Table of lattice parameter c and minimum optical phonon frequency for crystals of space group R32 that contain ruthenium

Listed here are the lattice parameter c and minimum optical phonon frequency of 8 crystals of space group R32 that contain ruthenium. Each value was computed with MACE-MPA-0 in MACE.

```
crystal,c (Å),min. optical phonon at Γ (cm⁻¹)
BaAl2RuO6,13.666,-268.4
LiCuRu2O6,13.338,-189.6
LaAl2RuO6,13.057,-226.6
CaRu2SnO6,12.999,-175.9
IrRu5,12.964,140.2
LaRu2BiO6,12.772,-115.6
CaTiRu2O6,12.728,-299.6
CaZrRu2O6,12.022,-208.9
```

The minimum optical phonon frequency does not follow the lattice parameter c in any clear way. The lattice parameter c ranges from 12.022 Å for CaZrRu2O6 to 13.666 Å for BaAl2RuO6. LaRu2BiO6 and CaTiRu2O6 have nearly the same lattice parameter c, 12.772 Å and 12.728 Å. Their minimum optical phonon frequency differs clearly, -115.6 cm⁻¹ against -299.6 cm⁻¹. The table can be split by whether the crystals contain calcium. The 3 that do have a mean lattice parameter c of 12.583 Å. The others have a mean of 13.159 Å. The table lists imaginary frequencies as negative numbers. Where one appears, the structure is not stable in this form.